The table below lists the ionisation energy, electron affinity and minimum direct gap of 6 sheets that contain germanium. All values were calculated with r2SCAN+rVV10 in VASP. The crystal structures used here were relaxed beforehand with r2SCAN+D3(BJ).

| crystal | form | ionisation energy (eV) | electron affinity (eV) | minimum direct gap (eV) |
|---|---|---|---|---|
| TiGeTe6 | 2 layers | 4.92 | 4.42 | 0.5 |
| La2GeBr2 | 3 layers | 4.90 | 4.28 | 0.7 |
| GeSnSe4 | single layer | 6.09 | 5.61 | 0.7 |
| Ge3As2P | single layer | 5.68 | 3.79 | 2.0 |
| ZnGeCl6 | 2 layers | 8.01 | 4.99 | 3.0 |
| Ge3Sb2O9 | single layer | 6.66 | 1.97 | 4.7 |

The minimum direct gap mostly follows the ionisation energy, so that a higher ionisation energy tends to come with a larger minimum direct gap. One exception is TiGeTe6 compared with La2GeBr2: its ionisation energy is higher, 4.92 eV against 4.90 eV, but its minimum direct gap of 0.5 eV is smaller than the 0.7 eV of La2GeBr2. Of the crystals in the table, ZnGeCl6 has the highest ionisation energy, at 8.01 eV, and La2GeBr2 has the lowest, at 4.90 eV.